This table brings together the volume per atom, static permittivity and birefringence of 13 crystals that contain bromine. The numbers come from calculations with PBEsol in the unnamed code.

```
crystal      structure  volume per atom (Å³)  static relative permittivity  birefringence, extraordinary less ordinary index
K4BrCl3          Pm-3m                  31.7                             6                                             0.000
K2BrCl          P4/mmm                  32.9                             6                                            −0.003
NaBr         rock salt                  26.0                             7                                             0.000
RbBrO3             R3m                  17.8                             7                                            −0.142
Rb2IBrO6           R3m                  18.0                             8                                            −0.144
Cs2ZrBr6         Fm-3m                  35.0                             8                                             0.000
Cs2SeBr6         Fm-3m                  33.8                             8                                             0.000
Ba5Br8Cl2         P4/n                  33.8                             9                                            −0.037
Cs4Br3Cl         Im-3m                  37.1                             9                                             0.000
Ba4I2BrClF4       I4mm                  26.4                             9                                            −0.043
AcBrO           P4/nmm                  22.5                            14                                            −0.029
TlBr         rock salt                  35.3                            19                                             0.000
Li2BrCl         P4/mmm                  18.1                            22                                            −0.008
```

The largest volume per atom belongs to Cs4Br3Cl and the smallest volume per atom to RbBrO3, with 37.1 Å³ and 17.8 Å³ respectively. Crystals with a higher birefringence mostly have a larger volume per atom as well, though the trend is not strict. Compare NaBr with Ba5Br8Cl2: the birefringence is higher for NaBr (0.000 against -0.037), while the volume per atom is smaller (26.0 Å³ against 33.8 Å³). Li2BrCl and Ba4I2BrClF4 break the pattern as well: Li2BrCl has the higher birefringence (-0.008 against -0.043), yet its volume per atom is smaller than that of Ba4I2BrClF4 (18.1 Å³ against 26.4 Å³). Of all the crystals, 3 contain oxygen. Their mean volume per atom is 19.4 Å³, against 31.0 Å³ for the remaining ones.